Below you'll find mean nearest-neighbour distance, electron affinity, minimum direct gap and surface energy for 12 films with (001) faces. These are calculated values. I used GPAW 26.7.0 with r2SCAN.

```
crystal      crystal structure    film  mean nearest-neighbour distance (Å)  electron affinity (eV)  minimum direct gap (eV)  surface energy (J/m²)
MgC2(001)               I4/mmm  11.2 Å                                1.568                   4.350                      2.9                    1.1
CaZnF4(001)             I4_1/a   8.2 Å                                1.971                   2.747                      5.8                    0.6
AlN(001)             rock salt  14.2 Å                                2.015                   1.040                      3.8                    1.5
AlGaS3(001)               C2/m   6.8 Å                                2.242                   4.540                      2.6                    0.7
ZnS(001)              P4_2/mnm   7.6 Å                                2.246                   3.272                      3.1                    0.6
GaAs(001)                 Pa-3   3.5 Å                                2.402                   3.780                      2.2                    0.3
LiBr(001)            rock salt  13.8 Å                                2.688                   1.207                      5.8                    0.2
AgCl(001)            rock salt   8.2 Å                                2.750                   4.071                      3.0                    0.2
SnSe(001)            rock salt  15.0 Å                                2.843                   3.777                      0.2                    0.2
CaSe(001)            rock salt   5.9 Å                                2.921                   2.181                      2.9                    0.4
BaCl2(001)                Pnma   4.7 Å                                3.051                   1.856                      6.4                    0.2
BaSe(001)            rock salt   6.7 Å                                3.219                   1.843                      2.5                    0.3
```

The largest mean nearest-neighbour distance in the table belongs to BaSe(001) (3.219 Å). The smallest belongs to MgC2(001) (1.568 Å). If you sort by mean nearest-neighbour distance, the surface energy mostly drops as you go. A larger mean nearest-neighbour distance tends to mean a lower surface energy. LiBr(001) and CaSe(001) are a counterexample. With 2.921 Å against 2.688 Å, CaSe(001) has the larger mean nearest-neighbour distance. But its surface energy is higher: 0.4 J/m², against 0.2 J/m² for LiBr(001).